Below are minimum direct gap, mean nearest-neighbour distance and density of 10 crystals that contain strontium, all computed with PBE+D2 in Quantum ESPRESSO.

| crystal | minimum direct gap (eV) | mean nearest-neighbour distance (Å) | density (g/cm³) |
|---|---|---|---|
| SrCl2 (fluorite) | 5.5 | 3.0516 | 3.01 |
| SrH2 (fluorite) | 2.9 | 2.5154 | 3.04 |
| KSr2AsCl2 (P-6m2) | 0.6 | 3.1275 | 3.13 |
| KSr2AsBr2 (P-6m2) | 0.6 | 3.2018 | 3.61 |
| KSr2AsI2 (P-6m2) | 1.0 | 3.3071 | 3.94 |
| SrF2 (fluorite) | 7.1 | 2.5074 | 4.30 |
| SrTiN2 (P4/nmm) | 0.8 | 2.0646 | 4.73 |
| SrTiO3 (cubic perovskite) | 2.2 | 2.1215 | 5.06 |
| Sr2VInO6 (Fm-3m) | 1.7 | 2.0894 | 5.71 |
| Sr2InPO6 (Fm-3m) | 1.3 | 1.9832 | 5.94 |

Minimum direct gap and mean nearest-neighbour distance are not clearly related in these data.